This table gives computed mean nearest-neighbour distance, ionisation energy, band gap and electron affinity for 9 films that contain magnesium. The calculations used PBE as implemented in Quantum ESPRESSO.

| crystal | crystal structure | film | mean nearest-neighbour distance (Å) | ionisation energy (eV) | band gap (eV) | electron affinity (eV) |
|---|---|---|---|---|---|---|
| MgV2O6(010) | C2/m | 3.5 Å | 1.732 | 7.35 | 2.438 | 4.913 |
| MgSiO3(100) | C2/m | 10.4 Å | 1.785 | 6.55 | 3.134 | 3.412 |
| MgSiN2(010) | Pna2_1 | 13.0 Å | 1.809 | 5.48 | 2.972 | 2.509 |
| MgGeN2(100) | Pna2_1 | 5.6 Å | 1.838 | 4.93 | 1.449 | 3.477 |
| MgZnO2(10-10) | R-3m | 5.3 Å | 1.928 | 4.85 | 1.081 | 3.771 |
| Mg5ZnO6(100) | C2/m | 9.0 Å | 2.048 | 4.44 | 1.599 | 2.845 |
| MgO(110) | rock salt | 13.5 Å | 2.077 | 4.67 | 2.108 | 2.559 |
| MgCdTe2(11-20) | P3m1 | 7.0 Å | 2.782 | 5.62 | 2.101 | 3.518 |
| CaMg2Bi2(11-20) | – | 10 Å, Bi at the surface | 2.982 | 4.12 | 0.637 | 3.481 |

The band gap reaches its maximum of 3.134 eV for MgSiO3(100). Its minimum, 0.637 eV, belongs to CaMg2Bi2(11-20). In most cases, the crystals with a larger band gap also have a higher ionisation energy. Mg5ZnO6(100) and MgZnO2(10-10) run against this trend. Mg5ZnO6(100) has the larger band gap (1.599 eV against 1.081 eV). Yet its ionisation energy is lower (4.44 eV against 4.85 eV).